For 14 crystals of space group R-3m, the Young's modulus, bulk modulus and transverse speed of sound were calculated with PBE in VASP and are given below.

<table>
<tr><th>crystal</th><th>Young's modulus (GPa)</th><th>bulk modulus (GPa)</th><th>transverse speed of sound (km/s)</th></tr>
<tr><td>AlIn</td><td>15.4</td><td>47</td><td>1.0</td></tr>
<tr><td>Cs2Rb2PCl</td><td>11.0</td><td>8</td><td>1.2</td></tr>
<tr><td>Hg2SeS</td><td>45.9</td><td>61</td><td>1.3</td></tr>
<tr><td>Sn2TeSe</td><td>69.6</td><td>44</td><td>2.1</td></tr>
<tr><td>CaPbF4</td><td>70.1</td><td>72</td><td>2.2</td></tr>
<tr><td>PtSn3S8</td><td>65.1</td><td>40</td><td>2.4</td></tr>
<tr><td>InCuO2</td><td>98.0</td><td>120</td><td>2.4</td></tr>
<tr><td>LiInO2</td><td>105.7</td><td>94</td><td>2.7</td></tr>
<tr><td>ZrMoSi2</td><td>117.4</td><td>141</td><td>2.7</td></tr>
<tr><td>GaAs</td><td>92.7</td><td>55</td><td>2.8</td></tr>
<tr><td>GaP</td><td>120.9</td><td>69</td><td>3.5</td></tr>
<tr><td>Y2ScInN4</td><td>250.8</td><td>168</td><td>4.1</td></tr>
<tr><td>Sc3GaN4</td><td>284.5</td><td>199</td><td>4.8</td></tr>
<tr><td>NaAlO2</td><td>225.1</td><td>133</td><td>5.1</td></tr>
</table>

The highest Young's modulus belongs to Sc3GaN4 and the lowest Young's modulus to Cs2Rb2PCl. Across the table, transverse speed of sound and Young's modulus largely rise together. Compare PtSn3S8 and CaPbF4: transverse speed of sound 2.4 km/s and 2.2 km/s, Young's modulus 65.1 GPa and 70.1 GPa. Despite the higher transverse speed of sound, PtSn3S8 has the lower Young's modulus.